Density and elastic constant C13 of crystals of space group R-3m

Below are 7 crystals of space group R-3m. For each, the table gives density and elastic constant C13, calculated with GFN1-xTB in tblite.

```json
[
  {"crystal": "Ti5C2N3", "density (g/cm³)": 5.357, "C13 (GPa)": 165},
  {"crystal": "Si5CN8", "density (g/cm³)": 3.710, "C13 (GPa)": 123},
  {"crystal": "Si5SnN8", "density (g/cm³)": 4.747, "C13 (GPa)": 119},
  {"crystal": "Si5GeN8", "density (g/cm³)": 4.190, "C13 (GPa)": 107},
  {"crystal": "Si5PbN8", "density (g/cm³)": 5.591, "C13 (GPa)": 106},
  {"crystal": "ZnPb3Se4", "density (g/cm³)": 8.355, "C13 (GPa)": 64},
  {"crystal": "SiGe", "density (g/cm³)": 3.631, "C13 (GPa)": 45}
]
```

In this table, elastic constant C13 and density show no clear relation. ZnPb3Se4 has the highest density in the table, at 8.355 g/cm³. SiGe has the lowest density, at 3.631 g/cm³.